### Selected films that contain strontium: calculated band gap and electron affinity

Values of band gap and electron affinity are given for 11 films that contain strontium. They were obtained from HSE06@PBE calculations run in GPAW 26.7.0. All calculations use structures previously relaxed with r2SCAN.

| crystal | crystal structure | film | band gap (eV) | electron affinity (eV) |
|---|---|---|---|---|
| SrF2(110) | fluorite | 4.1 Å | 7.77 | 1.02 |
| SrH2(001) | Pnma | 10.8 Å | 4.03 | 1.03 |
| SrS(110) | rock salt | 16.9 Å | 3.17 | 1.66 |
| Sr3P4(010) | Fdd2 | 12.9 Å | 1.58 | 2.02 |
| Sr2PdO3(001) | Immm | 6.4 Å | 2.04 | 2.13 |
| SrCaZn4P4(010) | C2/m | 8.0 Å | 2.04 | 2.46 |
| Sr2MgWO6(100) | I4/m | 8.2 Å | 3.71 | 2.85 |
| SrMgSe2(110) | P4/mmm | 14.8 Å | 1.84 | 3.18 |
| Sr2HfSiO6(110) | Fm-3m | 8.2 Å | 2.77 | 3.58 |
| SrGaSiH(11-20) | P3m1 | 6.3 Å | 0.41 | 3.72 |
| SrSnTe2(001) | – | 13 Å, Sn at the surface | 1.08 | 3.91 |

Crystals with a larger band gap tend to have a smaller electron affinity. A deviation: Sr2HfSiO6(110) has band gap 2.77 eV and electron affinity 3.58 eV, while Sr3P4(010) has band gap 1.58 eV and electron affinity 2.02 eV. Although the band gap of Sr2HfSiO6(110) is larger, its electron affinity is larger. Extremes of electron affinity: maximum 3.91 eV (SrSnTe2(001)), minimum 1.02 eV (SrF2(110)).